Crystals of space group Pm-3m: density and mean nearest-neighbour distance

The density and mean nearest-neighbour distance shown below were computed for 13 crystals of space group Pm-3m using LDA in Quantum ESPRESSO 7.5. Unlike the other columns, the mean atomic mass is fixed by the formula and needs no calculation.

```
crystal  density (g/cm³)  mean atomic mass (u)  mean nearest-neighbour distance (Å)
CaB6                2.54                  15.0                               1.8438
SrB6                3.57                  21.8                               1.8742
BaB6                4.48                  28.9                               1.9248
MgNi3B              6.50                  42.2                               2.0453
ZrTi3N4             6.14                  36.4                               2.1421
SrMg3O4             4.06                  28.1                               2.2562
Hf4C3N             13.47                  95.5                               2.2749
Sr3MgO4             4.88                  43.9                               2.4623
Mg4Se3O             4.18                  43.8                               2.5910
Y3InC               5.85                  78.7                               2.6072
LaAl6               2.36                  43.0                               2.6412
Pb4Se3S             8.48                 137.2                               2.9956
Sb                  7.20                 121.8                               3.0399
```

In most cases, a crystal with a larger mean nearest-neighbour distance than another also has a higher mean atomic mass. An example of an exception is provided by LaAl6 and Hf4C3N. The mean nearest-neighbour distance is larger for LaAl6 (2.6412 Å) than for Hf4C3N (2.2749 Å), but the mean atomic mass is lower for LaAl6, at 43.0 u against 95.5 u. A similar mean nearest-neighbour distance does not guarantee a similar mean atomic mass. For SrMg3O4 and Hf4C3N, the mean nearest-neighbour distances are 2.2562 Å and 2.2749 Å, while the mean atomic masses are 28.1 u and 95.5 u. At one end of the range stands Sb, with a mean nearest-neighbour distance of 3.0399 Å, and at the other CaB6, with 1.8438 Å.